Calculated electron affinity, maximum atomic spin moment and ionisation energy of films with (11-20) faces

The table below gives the electron affinity, maximum atomic spin moment and ionisation energy of 7 films with (11-20) faces, all calculated with LDA in CP2K. Bear in mind that the structures were relaxed with a different method, PBEsol, before these runs.

```
crystal          crystal structure   film  electron affinity (eV)  max. spin moment of an atom (μB)  ionisation energy (eV)
KTiPBr(11-20)                  R3m  3.8 Å                     3.1                              1.09                   3.231
KTiSe2(11-20)                  R3m  3.7 Å                     3.4                              1.12                   3.571
VTl2CS(11-20)                P-6m2  3.5 Å                     3.6                              1.30                   3.858
MnCdSeS(11-20)                 R3m  3.8 Å                     4.4                              4.59                   4.863
MnSiSb2(11-20)                P3m1  4.0 Å                     4.8                              4.71                   4.818
MnHgTeSe(11-20)               P3m1  6.6 Å                     4.7                              4.73                   4.942
MnZnSe2(11-20)                P3m1  8.1 Å                     4.4                              4.76                   5.045
```

In most cases a larger maximum atomic spin moment goes with a higher ionisation energy, although there are exceptions. The trend breaks down for MnSiSb2(11-20) and MnCdSeS(11-20). Although MnSiSb2(11-20) has the larger maximum atomic spin moment of the two (4.71 μB and 4.59 μB), its ionisation energy is lower than that of MnCdSeS(11-20) (4.818 eV and 4.863 eV). Split the table into the 4 crystals that contain manganese and the rest, and the mean maximum atomic spin moment is 4.70 μB in the first group and 1.17 μB in the second.